The table lists elastic constant C11, mean nearest-neighbour distance, elastic constant C12 and estimated Vickers hardness for 9 crystals of two elements. All values were calculated with PBE+D3(BJ) in CP2K.

| crystal | structure | C11 (GPa) | mean nearest-neighbour distance (Å) | C12 (GPa) | estimated Vickers hardness (GPa) |
|---|---|---|---|---|---|
| InSb | wurtzite | 68.78 | 2.8410 | 31.0 | 2.89 |
| Sn3N4 | P6_3/m | 133.67 | 2.0453 | 110.1 | 4.34 |
| InP | wurtzite | 108.70 | 2.5567 | 48.0 | 4.67 |
| AlAs | wurtzite | 131.02 | 2.4520 | 49.9 | 6.00 |
| AlAs | Pa-3 | 127.26 | 2.4249 | 43.5 | 6.65 |
| AlP | wurtzite | 156.69 | 2.3564 | 60.0 | 7.11 |
| InN | wurtzite | 202.74 | 2.1779 | 99.5 | 7.80 |
| GaN | zinc blende | 258.19 | 1.9645 | 139.2 | 15.32 |
| AlN | wurtzite | 382.05 | 1.8866 | 130.8 | 18.67 |

The trend is positive. A higher elastic constant C11 usually comes with a higher estimated Vickers hardness. Not every pair fits. For Sn3N4, the elastic constant C11 is 133.67 GPa, higher than the 127.26 GPa of AlAs (Pa-3). Its estimated Vickers hardness of 4.34 GPa is lower than the 6.65 GPa of AlAs (Pa-3). The series AlN 18.67 GPa, AlP 7.11 GPa, AlAs (wurtzite) 6.00 GPa changes one element, moving down its group. The estimated Vickers hardness decreases every time. For estimated Vickers hardness, AlN leads with 18.67 GPa. InSb comes last with 2.89 GPa.